Calculated elastic constant C44 and volume per atom of crystals of space group P6_3/mmc

Listed below are elastic constant C44 and volume per atom of 7 crystals of space group P6_3/mmc. Every value was calculated with PBEsol using VASP 6.6.1.

```
crystal	C44 (GPa)	volume per atom (Å³)
ReB2	278.50	9.03
NbPt3	75.64	15.37
Zr2RuB	77.51	15.97
HfTiSi	87.92	16.20
SiGe	47.35	21.22
LaZnSi	63.97	21.74
KHgAs	11.36	29.50
```

In most cases, the volume per atom is smaller where the elastic constant C44 is higher. Compare HfTiSi with NbPt3: HfTiSi has the higher elastic constant C44, 87.92 GPa against 75.64 GPa, and still its volume per atom (16.20 Å³) is larger than that of NbPt3 (15.37 Å³). The volume per atom is largest for KHgAs (29.50 Å³) and smallest for ReB2 (9.03 Å³).